Calculated change in volume per atom and distance to the site's neighbours for 16 tin-doped crystals that contain oxygen (SevenNet-0, SevenNet 0.13.0).

| crystal | crystal structure | defect | change in volume (%) | mean distance to neighbours (Å) |
|---|---|---|---|---|
| AlGa3O6 | R3 | Sn-doped, cell of 40 atoms | 1.9 | 2.0973 |
| Al4GeO8 | C2/m | Sn-doped, cell of 26 atoms | 6.0 | 2.1127 |
| SrAs2O6 | P-31m | Sn-doped, cell of 27 atoms | 2.6 | 2.0762 |
| AlInCdO4 | R3m | Sn-doped, +1.5% biaxial strain in the (0001) plane, cell of 28 atoms | 0.6 | 2.1374 |
| AlInCO | P3m1 | Sn-doped, cell of 36 atoms | 0.1 | 2.1537 |
| ScZnAlO4 | R3m | Sn-doped, cell of 28 atoms | 4.3 | 2.0821 |
| SiO2 | C2/c | Sn-doped, cell of 24 atoms | 6.8 | 1.9374 |
| BiFeO3 | R3c | Sn-doped, cell of 30 atoms | -1.1 | 2.1375 |
| ZrO2 | P2_1/c | Sn-doped, cell of 24 atoms | 0.2 | 2.1850 |
| ScBiO3 | R3c | Sn-doped, cell of 30 atoms | 1.0 | 2.1108 |
| BaSrTi2O6 | R3m | Sn-doped, cell of 30 atoms | 0.7 | 2.0792 |
| Bi13O20 | I23 | Sn-doped, cell of 33 atoms | -1.2 | 1.9990 |
| YAlO3 | R32 | Sn-doped, cell of 40 atoms | 2.5 | 2.2052 |
| AlFe2O4 | spinel | Sn-doped, cell of 28 atoms | 4.2 | 1.9961 |
| RuO2 | P4_2/mnm | Sn-doped, cell of 24 atoms | 2.3 | 2.0891 |
| MgZn4O5 | C2/m | Sn-doped, cell of 30 atoms | 5.6 | 2.3839 |

Sn-doped SiO2 has the largest change in volume per atom, at 6.8 %. Sn-doped Bi13O20 has the smallest, at -1.2 %. In this table the distance to the site's neighbours and the change in volume per atom show no clear relation. The distance to the site's neighbours hardly differs between Sn-doped ScZnAlO4 (2.0821 Å) and Sn-doped BaSrTi2O6 (2.0792 Å), yet the change in volume per atom does: 4.3 % against 0.7 %. Split by whether they contain bismuth: 3 crystals do, with a mean change in volume per atom of -0.4 %, and the rest average 2.9 %.